### Crystals that contain nitrogen: minimum direct gap and density

This table holds calculated minimum direct gap and density for 21 crystals that contain nitrogen. The method was PW91, and the program VASP 6.6.1.

```
crystal,minimum direct gap (eV),density (g/cm³)
AlBN2 (P-4m2),3.09,3.3
Si3N4 (I-43d),4.23,3.4
AlN (P6_3/mmc),3.31,3.4
BN (wurtzite),8.26,3.5
BN (zinc blende),8.81,3.5
ScAl2GaN4 (P-42m),3.25,3.9
ScAl3N4 (Pm-3m),2.10,4.0
ScAlN2 (P4/mmm),0.73,4.1
Si5GeN8 (F-43m),3.54,4.4
GaAlN2 (P-4m2),2.68,4.6
YAl2InN4 (P-42m),1.78,4.8
YAlGa2N4 (Pm),2.09,5.0
Ge3N4 (P6_3/m),1.62,5.0
MgGeN2 (R-3m),2.67,5.3
InAlN2 (P-4m2),1.04,5.4
GaN (zinc blende),1.56,5.9
ScInN2 (P4/mmm),0.68,6.3
GaInN2 (P-4m2),0.20,6.4
Sn3N4 (I-43d),0.23,6.4
Hf3N4 (I-43d),1.94,9.0
Hf5GeN8 (F-43m),0.72,9.9
```

A larger minimum direct gap mostly goes together with a lower density in this table. Against the tendency, MgGeN2 shows a larger minimum direct gap than ScAlN2 (2.67 eV against 0.73 eV) together with a higher density (5.3 g/cm³ against 4.1 g/cm³). Of all entries, Hf5GeN8 has the highest density (9.9 g/cm³) and AlBN2 the lowest (3.3 g/cm³). The 3 crystals that contain boron have a mean density of 3.4 g/cm³. The others have a mean of 5.4 g/cm³. The minimum direct gap of ScAlN2 is 0.73 eV and that of Hf5GeN8 is 0.72 eV, almost equal. Their density, however, differs clearly: 4.1 g/cm³ against 9.9 g/cm³.

As a rule, PW91 gives somewhat large volumes and hence somewhat low densities.